Mean nearest-neighbour distance and density of states near the Fermi level of crystals of space group P3m1

The table contains 10 crystals of space group P3m1 together with their mean nearest-neighbour distance and density of states near the Fermi level, which were calculated with r2SCAN in VASP. No calculation was needed for the mean atomic mass, as it was obtained from the formula of each crystal.

| crystal | mean atomic mass (u) | mean nearest-neighbour distance (Å) | DOS within 0.2 eV of the Fermi level (states/eV per atom) |
|---|---|---|---|
| VSiC2 | 25.76 | 1.902 | 0.209 |
| SiGeC | 37.58 | 2.036 | 0.154 |
| TiNbCN | 41.70 | 2.195 | 0.409 |
| Si2Ge5Sn | 67.25 | 2.451 | 0.055 |
| Ge6SnC | 70.81 | 2.301 | 0.045 |
| CoNi2W2Si4 | 72.93 | 2.336 | 0.289 |
| SiSn3 | 96.05 | 2.675 | 0.048 |
| In3Sb2N | 100.33 | 2.507 | 0.208 |
| In2Ni2Bi | 111.20 | 2.657 | 0.500 |
| GaInBi2 | 150.63 | 2.806 | 0.062 |

I found that a larger mean nearest-neighbour distance usually went together with a higher mean atomic mass. An exception to this was Si2Ge5Sn: its mean nearest-neighbour distance (2.451 Å) was larger than that of Ge6SnC (2.301 Å), but its mean atomic mass (67.25 u) was lower than that of Ge6SnC (70.81 u). GaInBi2 had the largest mean nearest-neighbour distance of all the crystals, 2.806 Å, whereas the mean nearest-neighbour distance of VSiC2 was the smallest, 1.902 Å.